### Table of distance to the site's neighbours and substitution energy for lithium-doped crystals

Calculated values of distance to the site's neighbours and substitution energy are given for 11 lithium-doped crystals. All calculations were carried out in the unnamed code at the PBEsol level.

| crystal | crystal structure | defect | mean distance to neighbours (Å) | substitution energy (eV) |
|---|---|---|---|---|
| AuPt | WC type | Li-doped, cell of 36 atoms | 2.786 | −1.75 |
| In | I4/mmm | Li-doped, cell of 32 atoms | 3.235 | −0.50 |
| Mg3Ni3As4 | P-43m | Li-doped, cell of 30 atoms | 2.730 | −0.15 |
| Mg2Zn2SiGeS8 | C2/m | Li-doped, cell of 28 atoms | 2.485 | −0.01 |
| Mg2ZnO3 | P2/m | Li-doped, cell of 48 atoms | 2.157 | 0.07 |
| Pd2Si | P-62m | Li-doped, cell of 27 atoms | 2.508 | 0.48 |
| ZnMoO4 | – | Li-doped, sheet, cell of 36 atoms | 2.021 | 0.58 |
| AlRu | CsCl type | Li-doped, cell of 32 atoms | 2.576 | 2.53 |
| SiC | P3m1 | Li-doped, cell of 70 atoms | 2.083 | 5.78 |
| GeO2 | P3_121 | Li-doped, cell of 27 atoms | 1.889 | 6.73 |
| PbTiO3 | P4mm | Li-doped, cell of 30 atoms | 2.112 | 7.85 |

The largest distance to the site's neighbours in the table is found for Li-doped In (3.235 Å), the smallest for Li-doped GeO2 (1.889 Å). In general, a higher substitution energy goes with a smaller distance to the site's neighbours in this table, although the relation does not hold for every pair. Against this tendency, the distance to the site's neighbours of Li-doped AlRu (2.576 Å) is larger than that of Li-doped Mg2ZnO3 (2.157 Å), even though the substitution energy of Li-doped AlRu (2.53 eV) is higher than that of Li-doped Mg2ZnO3 (0.07 eV). Likewise, a higher substitution energy is obtained for Li-doped PbTiO3 than for Li-doped ZnMoO4 (7.85 eV against 0.58 eV), while the distance to the site's neighbours of Li-doped PbTiO3, at 2.112 Å, is larger than the 2.021 Å computed for Li-doped ZnMoO4. When the table is divided into the 4 crystals that contain oxygen and the rest, mean values of the distance to the site's neighbours of 2.045 Å and 2.629 Å are found. The defect energies are calculated for neutral defects, with atoms exchanged with the pure elements.